The table below lists the volume per atom, maximum atomic spin moment and formation energy of 14 crystals of space group Fm-3m that contain cobalt, which we calculate with PBE in VASP. We take the mean atomic mass directly from the formula rather than from the calculations.

```
crystal,volume per atom (Å³),max. spin moment of an atom (μB),mean atomic mass (u),formation energy (eV/atom)
Ti6Be15Co8,10.3,0.0,30.82,-0.33
La6Al16CoNi6,17.8,0.0,57.80,-0.47
Ti6Co16Si7,11.8,0.0,49.20,-0.62
Zr6Al16Co7,15.1,0.2,47.99,-0.58
Co20W2MoC6,9.6,0.9,59.12,0.07
Co12Ni8B6Sb3,10.4,1.1,55.41,-0.16
In3Co20B6,10.4,1.2,54.76,-0.11
Zn3Co20C6,9.6,1.2,49.89,0.09
Hf2Co21C6,9.8,1.6,57.47,-0.04
Nb2Co21B6,10.0,1.6,51.32,-0.27
Co21Sn2B6,10.2,1.8,53.10,-0.18
Co22B6Sb,10.0,1.9,51.14,-0.10
Ga2Fe12Co9B6,10.1,2.2,48.44,-0.21
Mn6Al16Co7,13.4,2.5,40.48,-0.33
```

Where the formation energy is higher, the volume per atom is mostly smaller. In3Co20B6 and Nb2Co21B6 go against this tendency: In3Co20B6 has the higher formation energy (-0.11 eV/atom against -0.27 eV/atom), yet its volume per atom is larger (10.4 Å³ against 10.0 Å³). For the crystals that contain carbon, 3 in number, the mean formation energy is 0.04 eV/atom, while the remaining crystals average -0.31 eV/atom.